**Table of Fermi velocity and density of states near the Fermi level for elemental crystals**

The following entries cover 19 elemental crystals. Their Fermi velocity and density of states near the Fermi level are calculated values, obtained with TPSS in Quantum ESPRESSO 7.5. Structural relaxation had been carried out earlier with r2SCAN.

| crystal | structure | mean Fermi velocity (×10⁵ m/s) | DOS within 0.2 eV of the Fermi level (states/eV per atom) |
|---|---|---|---|
| Sc | hcp | 2.288 | 2.0 |
| Pd | P6_3/mmc | 2.324 | 2.2 |
| Ti | hcp | 2.808 | 1.1 |
| Ti | fcc | 3.344 | 1.7 |
| La | hcp | 3.470 | 1.9 |
| Pt | hcp | 3.997 | 1.8 |
| Pd | I4/mmm | 4.215 | 1.5 |
| Pt | fcc | 4.265 | 1.8 |
| Ta | hcp | 4.660 | 1.3 |
| W | fcc | 4.723 | 1.3 |
| Nb | Fddd | 5.318 | 1.1 |
| Re | hcp | 5.468 | 0.8 |
| Ta | fcc | 5.558 | 1.2 |
| Ru | hcp | 6.435 | 0.8 |
| Mo | bcc | 7.862 | 0.6 |
| Os | hcp | 7.889 | 0.6 |
| W | bcc | 7.906 | 0.5 |
| Ir | fcc | 7.939 | 0.9 |
| Cu | P6_3/mmc | 9.877 | 0.3 |

No crystal in the table exceeds the Fermi velocity of Cu, which is 9.877 ×10⁵ m/s, and none falls below that of Sc, which is 2.288 ×10⁵ m/s. The density of states near the Fermi level and the Fermi velocity broadly move in opposite directions: where the former is higher, the latter is usually lower. Compared with Ti (hcp), Pt (fcc) has the higher density of states near the Fermi level (1.8 states/eV per atom against 1.1 states/eV per atom) and yet the higher Fermi velocity (4.265 ×10⁵ m/s against 2.808 ×10⁵ m/s).